## Calculated density and volume per atom of crystals that contain platinum

We calculated the density and volume per atom of 10 crystals that contain platinum with PBE. The calculations were run in VASP 6.6.1. The results are in the table. We did not calculate the mean atomic mass. It comes directly from the formula of each crystal.

| crystal | structure | density (g/cm³) | mean atomic mass (u) | volume per atom (Å³) |
|---|---|---|---|---|
| Pt6IrGe | Fm-3m | 19.27 | 179.42 | 15.46 |
| HfPt2 | Imma | 17.44 | 189.55 | 18.05 |
| FePt | Cmmm | 14.92 | 125.46 | 13.96 |
| ZnPt | P4/mmm | 14.80 | 130.23 | 14.61 |
| PtWC3 | cubic perovskite | 11.37 | 82.99 | 12.12 |
| PtMo2Te2 | P4/mbm | 10.94 | 128.44 | 19.49 |
| PtGe3 | Pm-3n | 9.56 | 103.24 | 17.94 |
| PtBr2 | P4/mmm | 8.00 | 118.30 | 24.57 |
| Pd3PtSe8 | P-3m1 | 7.59 | 95.51 | 20.88 |
| ZnPtP2Te3 | P4/mmm | 6.70 | 100.74 | 24.98 |

There is a trend in the table. Crystals with a higher density tend to have a smaller volume per atom. Pt6IrGe and PtWC3 go against this trend. The density of Pt6IrGe is higher (19.27 g/cm³ against 11.37 g/cm³). But its volume per atom is larger (15.46 Å³ against 12.12 Å³). Density is mass per volume. Pt6IrGe has more volume per atom than PtWC3, but its mean atomic mass is higher (179.42 u against 82.99 u). This is why Pt6IrGe is the denser one. The volume per atom is largest for ZnPtP2Te3, at 24.98 Å³. It is smallest for PtWC3, at 12.12 Å³.

PBE usually gives volumes slightly larger than measured ones. So the densities are slightly too low.